Shear modulus, maximum zone-centre phonon frequency without LO shift, elastic constant C12 and minimum optical phonon frequency calculated for crystals of four elements

Using SevenNet, we computed the shear modulus, maximum zone-centre phonon frequency without LO shift, elastic constant C12 and minimum optical phonon frequency of 14 crystals of four elements at the SevenNet-l3i5 level. The results are listed in the table.

```
crystal	shear modulus (GPa)	max. phonon at Γ, no LO shift (cm⁻¹)	C12 (GPa)	min. optical phonon at Γ (cm⁻¹)
BaLaRu2O6 (Fm-3m)	56.1	600.3	126.9	-234.3
MgHg2SeS2 (P3m1)	14.8	287.2	36.3	25.6
Zn4AlInO7 (P6_3/mmc)	49.3	628.2	118.7	26.5
Rb3K3Au2O2 (P-4m2)	9.8	254.8	9.2	30.2
Zr3WMo2N6 (P3m1)	98.2	624.6	207.5	55.7
TiTa2NbCo8 (P3m1)	58.1	325.4	168.9	64.9
HfPbO2F2 (R3m)	38.7	613.5	88.1	67.0
CoNiCu3Pt (P4mm)	47.7	296.0	112.4	76.8
Zr2HfTi2N5 (R-3m)	124.2	552.9	156.5	78.7
Y2Sc2InN5 (R3m)	98.5	589.9	119.3	83.2
Mn2ZnNi4Si (R-3m)	35.3	284.8	107.2	88.2
HfTaNbC3 (I4mm)	164.2	653.8	235.1	108.4
Sc2AlGaO6 (P-6m2)	85.6	686.5	143.6	120.9
CrFeCo6Si8 (R3)	75.0	436.5	138.9	131.4
```

The elastic constant C12 ranges from 9.2 GPa for Rb3K3Au2O2 to 235.1 GPa for HfTaNbC3. For the majority of entries, a crystal whose elastic constant C12 is higher than that of another also has a higher shear modulus. For TiTa2NbCo8 and Y2Sc2InN5 the trend is reversed: TiTa2NbCo8 has the higher elastic constant C12 of the two (168.9 GPa against 119.3 GPa), while its shear modulus is lower (58.1 GPa against 98.5 GPa). Imaginary phonon frequencies appear in the table as negative values. A structure with even one of them is not stable in this form.